Calculations with PBEsol in VASP yielded the Poisson's ratio and band gap of 9 crystals of three elements, which are listed below.

```json
[
  {"crystal": "TaNbAs2 (Imm2)", "Poisson's ratio": 0.278, "band gap (eV)": 0.00},
  {"crystal": "TlBiO3 (cubic perovskite)", "Poisson's ratio": 0.285, "band gap (eV)": 0.00},
  {"crystal": "MgSe2O5 (C2/c)", "Poisson's ratio": 0.232, "band gap (eV)": 3.26},
  {"crystal": "PaBaO3 (cubic perovskite)", "Poisson's ratio": 0.429, "band gap (eV)": 0.00},
  {"crystal": "ZnWS4 (P2/c)", "Poisson's ratio": 0.247, "band gap (eV)": 0.00},
  {"crystal": "NiPtGe (P4/nmm)", "Poisson's ratio": 0.409, "band gap (eV)": 0.00},
  {"crystal": "TaAl3Rh2 (P4mm)", "Poisson's ratio": 0.320, "band gap (eV)": 0.00},
  {"crystal": "SiSn5C6 (P31m)", "Poisson's ratio": 0.223, "band gap (eV)": 1.49},
  {"crystal": "GeSn2Pb (P-4m2)", "Poisson's ratio": 0.302, "band gap (eV)": 0.00}
]
```

In general, a larger band gap is accompanied by a lower Poisson's ratio. One departure from the trend involves MgSe2O5 and SiSn5C6: MgSe2O5 has the larger band gap of the two (3.26 eV versus 1.49 eV) but the higher Poisson's ratio (0.232 versus 0.223). The highest Poisson's ratio in the table is that of PaBaO3, at 0.429, whereas SiSn5C6, at 0.223, has the lowest.